### Calculated distance to the site's neighbours, substitution energy and change in volume per atom of point defects in crystals that contain gallium

Using UPET at the PET-OMat-S+D3(BJ) level, we calculated the distance to the site's neighbours, substitution energy and change in volume per atom of 13 point defects in crystals that contain gallium. The results are tabulated below.

```
crystal      crystal structure                                                              defect  mean distance to neighbours (Å)  substitution energy (eV)  change in volume (%)
Al2GaB3P3N3              P-62m                                          Si-doped, cell of 36 atoms                             1.70                    −0.435                −2.708
GaIn3Se2S2                P3m1  Al-doped, −3% biaxial strain in the (0001) plane, cell of 32 atoms                             2.49                    −0.242                 0.029
ScAlGa2N4                   Pm                                          Hf-doped, cell of 32 atoms                             2.04                     0.263                 0.316
GaInS3                     R3c                                          Si-doped, cell of 40 atoms                             2.35                     0.390                −0.688
Ga3InSe3S                 P3m1  Sn-doped, +2% biaxial strain in the (0001) plane, cell of 32 atoms                             2.64                     0.527                −0.011
Al2Ga4Sb5As               P3m1                                          Bi-doped, cell of 48 atoms                             2.70                     0.548                 0.440
GaAs               zinc blende                                          Sb-doped, cell of 32 atoms                             2.60                     0.568                 1.468
Ga2TeSe                 P6_3mc                                          Ge-doped, cell of 32 atoms                             2.62                     0.841                −0.069
Al6GaP7                     Cm                                          Ti-doped, cell of 42 atoms                             2.39                     0.908                 0.319
AlGa5As3P3                  Cm                                          Sn-doped, cell of 36 atoms                             2.55                     1.712                 1.578
MgGa2GeN4                 Pmm2   In-doped, +2% biaxial strain in the (001) plane, cell of 32 atoms                             2.13                     1.800                 2.071
Ga2SeS                   P-6m2                                          Bi-doped, cell of 32 atoms                             2.68                     2.538                 3.494
Al3Ga5Se4S4               P3m1                                          Sb-doped, cell of 48 atoms                             2.60                     2.870                 1.719
```

Of the crystals listed, Sb-doped Al3Ga5Se4S4 has the highest substitution energy (2.870 eV) and Si-doped Al2GaB3P3N3 the lowest (−0.435 eV). As a rule, though not in every case, the change in volume per atom is larger where the substitution energy is higher. Ge-doped Ga2TeSe and Hf-doped ScAlGa2N4 go against this tendency. Ge-doped Ga2TeSe has the higher substitution energy (0.841 eV against 0.263 eV), yet its change in volume per atom is smaller (−0.069 % against 0.316 %). The mean substitution energy is 0.225 eV among the 3 crystals that contain indium and 1.161 eV among the rest.